# Minimum direct gap and mean nearest-neighbour distance of crystals of three elements

For 14 crystals of three elements, the minimum direct gap and mean nearest-neighbour distance were calculated with r2SCAN+D3(BJ) using VASP, and the results are collected in the table below. No calculation was needed for the mean atomic mass, which is obtained from the formula.

```
crystal   structure  minimum direct gap (eV)  mean nearest-neighbour distance (Å)  mean atomic mass (u)
B2AsN          Cmm2                    0.656                                1.582                 27.64
GeSn3Se8      P-3m1                    0.714                                2.639                 88.38
AlGa3Sb4      P-4m2                    0.760                                2.647                 90.40
Mo2SeS3        Imm2                    1.287                                2.420                 61.18
Mo4Se7S          Pm                    1.306                                2.494                 80.72
Mo2SeS3          Cm                    1.605                                2.419                 61.18
B2AsN            C2                    1.795                                1.587                 27.64
Ge3SnO8        Cmmm                    2.007                                1.905                 38.72
BPS4           I222                    2.511                                1.951                 28.34
Ga2TeS2      I4_1md                    2.579                                2.341                 66.23
MgTiO3         P4mm                    3.695                                1.875                 24.03
Mg2H2O3       P-3m1                    4.895                                1.436                 14.09
RbNaF2         R-3m                    6.681                                2.467                 36.61
AlClO          Pmmn                    7.033                                2.000                 26.14
```

The largest mean nearest-neighbour distance here is that of AlGa3Sb4, 2.647 Å, and the smallest is found for Mg2H2O3, 1.436 Å. There is a general tendency for the mean atomic mass to rise with the mean nearest-neighbour distance: a larger mean nearest-neighbour distance mostly goes with a higher mean atomic mass. Compare RbNaF2 with Ga2TeS2: RbNaF2 has the larger mean nearest-neighbour distance (2.467 Å against 2.341 Å) but the lower mean atomic mass (36.61 u against 66.23 u). Comparing MgTiO3 with B2AsN (Cmm2) gives another counter-example: the mean nearest-neighbour distance of MgTiO3 is 1.875 Å and that of B2AsN (Cmm2) is 1.582 Å, so MgTiO3 has the larger mean nearest-neighbour distance, but its mean atomic mass is lower, at 24.03 u against 27.64 u. Compare Mo4Se7S and RbNaF2. Their mean nearest-neighbour distances are close, 2.494 Å and 2.467 Å, yet their mean atomic masses are not: 80.72 u for Mo4Se7S against 36.61 u for RbNaF2.